### Calculated band gap and effective hole mass of crystals with the rock-salt structure

The table lists the band gap and effective hole mass of 7 crystals with the rock-salt structure, calculated with PW91 in FLEUR. All calculations start from structures relaxed with PBEsol.

| crystal | band gap (eV) | hole mass (mₑ) |
|---|---|---|
| CsF | 5.6 | 1.842 |
| RbCl | 5.1 | 1.708 |
| KCl | 5.3 | 1.650 |
| NaCl | 5.2 | 1.305 |
| CsI | 4.1 | 1.181 |
| SrS | 2.4 | 0.522 |
| PbTe | 0.7 | 0.102 |

At the two ends of the band gap range are CsF, with 5.6 eV, and PbTe, with 0.7 eV. There is a general tendency for the effective hole mass to be larger in crystals where the band gap is larger. Compare KCl and RbCl: the band gap of KCl is larger (5.3 eV against 5.1 eV), while its effective hole mass of 1.650 mₑ is smaller than the 1.708 mₑ of RbCl. The 3 crystals that contain chlorine have a mean band gap of 5.2 eV, the others one of 3.2 eV.

Measured band gaps are usually larger than those from PW91.